This entry records the maximum shift of a host atom and outward shift of the neighbours of 11 point defects in crystals that contain gallium. The values came from PET-OMat-S calculations run in UPET.

```
crystal     crystal structure                                               defect  max. shift of a host atom (Å)  mean outward shift of neighbours (Å)
GaInSb2                 P-4m2                  Ga-on-Sb antisite, cell of 32 atoms                          0.238                                 -0.18
GaInSe2                     –   Se vacancy (next to 3 Ga), sheet, cell of 47 atoms                          0.450                                 -0.16
GaAlP2                     Cm           Ga vacancy (site 2 of 2), cell of 31 atoms                          0.111                                 -0.09
Al2GaN3                  P3m1  N vacancy (next to 1 Al and 3 Ga), cell of 23 atoms                          0.068                                 -0.05
AlGa2P3                  P3m1                         Al vacancy, cell of 23 atoms                          0.177                                 -0.04
MnGaCo2               Heusler                  Mn-on-Ga antisite, cell of 32 atoms                          0.041                                 -0.04
GaIr                CsCl type                  Ga-on-Ir antisite, cell of 32 atoms                          0.047                                  0.05
AlGaCu2Se4                I-4                         Se vacancy, cell of 31 atoms                          0.735                                  0.07
Ga5As3P2                  R3m    As-on-Ga antisite (site 3 of 5), cell of 30 atoms                          0.139                                  0.12
GaIn3As3P                 R3m                   In-on-P antisite, cell of 32 atoms                          0.221                                  0.17
Ga2SbAs                   R3m   Sb-on-Ga antisite (next to 4 As), cell of 32 atoms                          0.253                                  0.19
```

At the top of the range for outward shift of the neighbours stood the Sb-on-Ga antisite in Ga2SbAs with 0.19 Å, and at the bottom stood the Ga-on-Sb antisite in GaInSb2 with -0.18 Å. The maximum shift of a host atom and the outward shift of the neighbours did not follow each other in any clear way here. Averaged over the 3 crystals that contain arsenic, the outward shift of the neighbours was 0.16 Å, against -0.06 Å for the rest.